### On the formation energy and band gap of crystals that contain lanthanum

Calculations with r2SCAN in VASP provide the formation energy and band gap of the 10 crystals that contain lanthanum gathered in the table below.

| crystal | structure | formation energy (eV/atom) | band gap (eV) |
|---|---|---|---|
| La4HfTi3O14 | R-3m | −3.7183 | 3.4 |
| La3TaO7 | Cmcm | −3.7066 | 3.9 |
| LaMgInO4 | I4mm | −2.6125 | 2.1 |
| KLaSn2O6 | Fm-3m | −2.3198 | 2.3 |
| LaGeNO2 | Pmma | −2.0603 | 0.0 |
| LaHS | P4/nmm | −1.8090 | 0.4 |
| LaTa2AlSe8 | C2 | −1.0132 | 0.5 |
| ThLa2Cd3Ir3 | Amm2 | −0.6436 | 0.0 |
| La2CeIr9 | R3m | −0.6212 | 0.0 |
| La5Ga3 | P6_3/mcm | −0.5089 | 0.0 |

The formation energies range from −3.7183 eV/atom for La4HfTi3O14 up to −0.5089 eV/atom for La5Ga3. Comparing the band gap with the formation energy, one finds that a larger band gap goes with a lower formation energy in most of the table. The tendency does not hold everywhere. Compared with LaGeNO2, LaTa2AlSe8 has the larger band gap (0.5 eV against 0.0 eV) but a formation energy that is higher, −1.0132 eV/atom against −2.0603 eV/atom. The 5 crystals that contain oxygen have a mean formation energy of −2.8835 eV/atom, whereas the others average −0.9192 eV/atom.